The table below lists work function and surface energy for 7 films with (100) faces, all calculated with PBEsol in VASP 6.6.1.

| crystal | crystal structure | film | work function (eV) | surface energy (J/m²) |
|---|---|---|---|---|
| RbHg2(100) | Imma | 8.0 Å | 2.787 | 0.3 |
| Al4CuPt(100) | I422 | 9.1 Å | 4.202 | 1.5 |
| HfPtGe2(100) | Pmn2_1 | 5.7 Å | 4.448 | 1.5 |
| HfWO4(100) | Pmmm | 7.6 Å | 3.540 | 1.6 |
| PdIrSi2(100) | Pmn2_1 | 3.5 Å | 4.660 | 1.7 |
| Zr5C2N3(100) | C2/m | 3.6 Å | 2.772 | 2.1 |
| Nb3CN2(100) | C2/m | 14.1 Å | 3.859 | 3.1 |

Of all the crystals listed, PdIrSi2(100) has the largest work function (4.660 eV) and Zr5C2N3(100) the smallest (2.772 eV). There is no obvious pattern connecting surface energy with work function in the table.